# Crystals of space group P3m1 and their elastic constant C44, band gap, bulk modulus and elastic constant C13

I calculated the elastic constant C44, band gap, bulk modulus and elastic constant C13 of 6 crystals of space group P3m1 with LDA, running the unnamed code, and set out the values in the table below.

| crystal | C44 (GPa) | band gap (eV) | bulk modulus (GPa) | C13 (GPa) |
|---|---|---|---|---|
| TiTaNbC3 | 252.70 | 0.0 | 322 | 194.5 |
| Si3GeSnC3 | 53.35 | 0.0 | 145 | 89.4 |
| Ga2InN3 | 66.89 | 0.4 | 177 | 102.0 |
| Zn5CdSe6 | 22.07 | 0.8 | 68 | 42.3 |
| Mg4ZnCdSe6 | 13.98 | 1.4 | 54 | 39.1 |
| CaZnO2 | 19.47 | 1.7 | 109 | 94.1 |

On the whole, crystals with a larger band gap have a lower elastic constant C44, although there are exceptions. A counterexample: Ga2InN3 (band gap 0.4 eV, elastic constant C44 66.89 GPa) and Si3GeSnC3 (band gap 0.0 eV, elastic constant C44 53.35 GPa). The band gap of Ga2InN3 is larger, yet its elastic constant C44 is higher. The mean band gap is 1.3 eV for the 3 crystals that contain zinc and 0.1 eV for all the others. I note that LDA tends to give band gaps below the measured values.